The 6 point defects in crystals that contain zinc in the table below are compared by their gap between filled and empty levels, change in volume per atom and distance to the site's neighbours. Every entry is a calculated value, obtained with PBE as implemented in VASP.

| crystal | crystal structure | defect | gap between filled and empty levels (eV) | change in volume (%) | mean distance to neighbours (Å) |
|---|---|---|---|---|---|
| ZnTe | zinc blende | Sb-doped, cell of 32 atoms | 0.0 | -0.2 | 2.604 |
| Cu2ZnSnS4 | I-4 | Ge-doped, cell of 32 atoms | 0.2 | -1.7 | 2.307 |
| Zn2CdO3 | P3m1 | Sn-doped, cell of 24 atoms | 0.4 | 0.5 | 2.162 |
| Mg5ZnO6 | P2/m | Cu-doped, cell of 48 atoms | 0.1 | -0.1 | 2.159 |
| ZnCd2TeSeS | Pmm2 | N-doped, cell of 24 atoms | 0.0 | -4.2 | 2.108 |
| MgZn3Cd2O6 | P3m1 | B-doped, cell of 36 atoms | 0.0 | -3.5 | 1.548 |

There is a general tendency for the gap between filled and empty levels to be larger where the change in volume per atom is larger. One departure from the rule concerns Sb-doped ZnTe and Ge-doped Cu2ZnSnS4. Although Sb-doped ZnTe has the larger change in volume per atom (-0.2 %, compared with -1.7 %), its gap between filled and empty levels of 0.0 eV is smaller than the 0.2 eV of Ge-doped Cu2ZnSnS4.